Overview of surface energy and mean nearest-neighbour distance in films that contain phosphorus

Below are the surface energy and mean nearest-neighbour distance of 9 films that contain phosphorus. All values were calculated with SevenNet-l3i5 using SevenNet.

| crystal | crystal structure | film | surface energy (J/m²) | mean nearest-neighbour distance (Å) |
|---|---|---|---|---|
| B2PN(11-20) | R3m | 8.6 Å | 0.049 | 1.624 |
| ZnSiAsP(11-20) | R3m | 9.7 Å | 0.327 | 2.341 |
| In4P3N(11-20) | R3m | 6.1 Å | 0.532 | 2.390 |
| AlGa4AsP4(11-20) | R3m | 3.9 Å | 0.582 | 2.326 |
| Ga3AsP2(100) | I-4m2 | 7.8 Å | 0.647 | 2.365 |
| Ga5AsP4(010) | Cm | 7.8 Å | 0.666 | 2.354 |
| AlGa2In2P5(11-20) | R3m | 6.0 Å | 0.669 | 2.394 |
| Zr2Co2SbP(11-20) | R3m | 6.3 Å | 1.517 | 2.465 |
| MoP(11-20) | WC type | 6.4 Å | 1.736 | 2.416 |

Surface energy ranges from 0.049 J/m² for B2PN(11-20) to 1.736 J/m² for MoP(11-20). Crystals with a larger mean nearest-neighbour distance mostly have a higher surface energy as well. In4P3N(11-20) and Ga5AsP4(010) go against this tendency. The mean nearest-neighbour distance of In4P3N(11-20) is larger (2.390 Å against 2.354 Å), but its surface energy is lower (0.532 J/m² against 0.666 J/m²). AlGa2In2P5(11-20) and MoP(11-20) have nearly the same mean nearest-neighbour distance (2.394 Å and 2.416 Å) but clearly different surface energy, 0.669 J/m² against 1.736 J/m².